## Comparing net spin moment per atom, density of states near the Fermi level and degree of spin polarisation near the Fermi level across crystals that contain nickel

Below are 18 crystals that contain nickel. Their net spin moment per atom, density of states near the Fermi level and degree of spin polarisation near the Fermi level come from calculations with MS2, run in VASP. A different method, PBEsol, was used to relax the structures first. Keep in mind that the mean atomic mass is fixed by the formula. It is not an outcome of the calculations.

\begin{tabular}{lrrrr}
\hline
crystal & net moment per atom (μB) & DOS within 0.2 eV of the Fermi level (states/eV per atom) & mean atomic mass (u) & degree of spin polarisation (\%) \\
\hline
Fe2Co3Ni3 (P4mm) & 1.587 & 0.588 & 58 & 50 \\
Fe2Co3Ni3 (P-4m2) & 1.563 & 0.505 & 58 & 42 \\
Fe3CoNi2 (P3m1) & 1.561 & 0.813 & 57 & 26 \\
MnCoNiPt (Pmmm) & 1.560 & 0.797 & 92 & 27 \\
FeCoNi2 (Pmm2) & 1.456 & 0.404 & 58 & 27 \\
Fe2Co2Ni3Pd (Pmm2) & 1.437 & 0.460 & 64 & 39 \\
FeNi2 (I4/mmm) & 1.349 & 0.586 & 58 & 49 \\
FeNiPdPt (Pmmm) & 1.247 & 0.674 & 104 & 54 \\
FeNiPt2 (P4/mmm) & 1.247 & 0.631 & 126 & 55 \\
Co3Ni3Ru2 (P-4m2) & 1.191 & 0.819 & 69 & 0 \\
Mn2Ni4AuSi (R-3m) & 1.145 & 0.682 & 71 & 35 \\
CoNiPtRu (Pmmm) & 1.128 & 1.016 & 103 & 0 \\
Mn2Ni4HgSi (R-3m) & 1.095 & 0.620 & 72 & 27 \\
Co3Ni2Ru (Pmmm) & 1.059 & 0.928 & 66 & 17 \\
Co3Ni3Cu2 (P-4m2) & 0.923 & 0.692 & 60 & 54 \\
CoNi5 (C2/m) & 0.894 & 0.387 & 59 & 24 \\
NiPt (R-3m) & 0.564 & 0.450 & 127 & 19 \\
LaNi5 (P6/mmm) & 0.322 & 0.662 & 72 & 52 \\
\hline
\end{tabular}

The degree of spin polarisation near the Fermi level and the density of states near the Fermi level show no clear relation in this table.